# Table of density and band gap for crystals of space group P-43m that contain nitrogen

I ran PBEsol calculations in the unnamed plane-wave code for 19 crystals of space group P-43m that contain nitrogen, and the table gives their density and band gap.

```
crystal  density (g/cm³)  band gap (eV)
Fe4N                 7.5            0.0
In3BN4               6.9            0.0
GaIn3N4              6.8            0.0
AlIn3N4              6.3            0.5
In4PN3               6.3            0.0
ScIn3N4              6.1            1.1
ZnGa3N4              6.0            0.0
Ga4Sb3N              5.9            0.0
Zn3GaN4              5.8            0.0
Ga4PN3               5.5            0.0
Ga3AlN4              5.4            2.3
ScGa3N4              5.3            2.3
Al3InN4              4.5            2.5
GaAl3N4              4.0            3.3
ScB3N4               3.6            2.8
Sc3AlN4              3.4            2.5
ScAl3N4              3.3            3.2
Al4PN3               3.0            0.0
CuBC4N4              1.9            3.3
```

The density and the band gap tend to move in opposite directions in this set. An exception to this is Ga3AlN4. Its density (5.4 g/cm³) is higher than that of Al4PN3 (3.0 g/cm³), yet its band gap (2.3 eV) is larger than the 0.0 eV of Al4PN3.

Of the crystals in the table, Fe4N has the highest density, at 7.5 g/cm³, and CuBC4N4 has the lowest density, at 1.9 g/cm³. Along ScB3N4 3.6 g/cm³, ScAl3N4 3.3 g/cm³, ScGa3N4 5.3 g/cm³, ScIn3N4 6.1 g/cm³, where one element moves down its group, the density follows no steady trend. Crystals that contain indium (6 of them) average 6.2 g/cm³ in density, while the others average 4.7 g/cm³.